The minimum direct gaps below were calculated for 10 crystals that contain carbon with PBE0, using the unnamed code. The structures used here were relaxed with PBE in advance. Mean atomic mass comes from the formula, not from the calculations.

```
crystal  structure  minimum direct gap (eV)  mean atomic mass (u)
In2CS          R3m                     0.88                    68
SnC         P6_3mc                     2.18                    65
Sc2SeC         R3m                     2.19                    45
Si4PbC5       P3m1                     2.58                    38
GeC           R-3m                     3.18                    42
Si4GeC5       P3m1                     4.54                    25
GeC         P6_3mc                     4.81                    42
SiC         P6_3mc                     4.88                    20
SiC            R3m                     5.03                    20
NaCNO          R3m                     6.78                    16
```

The minimum direct gap is largest for NaCNO, at 6.78 eV, and smallest for In2CS, at 0.88 eV. By and large, the crystals with the higher mean atomic mass are those with the smaller minimum direct gap.

GeC (P6_3mc) and Si4PbC5 break the pattern. The mean atomic mass of GeC (P6_3mc) is higher (42 u against 38 u), but its minimum direct gap is larger (4.81 eV against 2.58 eV). In the series SiC (P6_3mc) 4.88 eV, GeC (P6_3mc) 4.81 eV, SnC 2.18 eV, one element moves down its group and the minimum direct gap falls at each step.